## Maximum shift of a host atom and outward shift of the neighbours of point defects in crystals that contain nitrogen

Maximum shift of a host atom and outward shift of the neighbours of 8 point defects in crystals that contain nitrogen, from PET-OMat-S calculations in UPET.

```
crystal     crystal structure                                             defect  max. shift of a host atom (Å)  mean outward shift of neighbours (Å)
Hf3TaNb2N6               P3m1         Nb vacancy (site 2 of 2), cell of 47 atoms                          0.085                                   0.1
HfTi4C2N3                  Cm         Ti vacancy (site 1 of 4), cell of 29 atoms                          0.106                                   0.1
HfNbCN                    R3m                       Hf vacancy, cell of 27 atoms                          0.167                                   0.1
TaNbN                    P3m1                        N vacancy, cell of 26 atoms                          0.038                                   0.0
Sc4AlN5                  R-3m  Al-on-Sc antisite (site 1 of 2), cell of 40 atoms                          0.097                                  -0.1
Nb4CN3                  P-3m1                        C vacancy, cell of 31 atoms                          0.037                                   0.0
B2PN                      R3m                  B-on-P antisite, cell of 28 atoms                          0.171                                  -0.2
ZrHfTiN3                 P3m1                       Zr vacancy, cell of 23 atoms                          0.103                                   0.1
```

Outward shift of the neighbours shows no clear dependence on maximum shift of a host atom among these crystals. The largest maximum shift of a host atom belongs to the B-on-P antisite in B2PN at 0.171 Å, the smallest maximum shift of a host atom to the C vacancy in Nb4CN3 at 0.037 Å.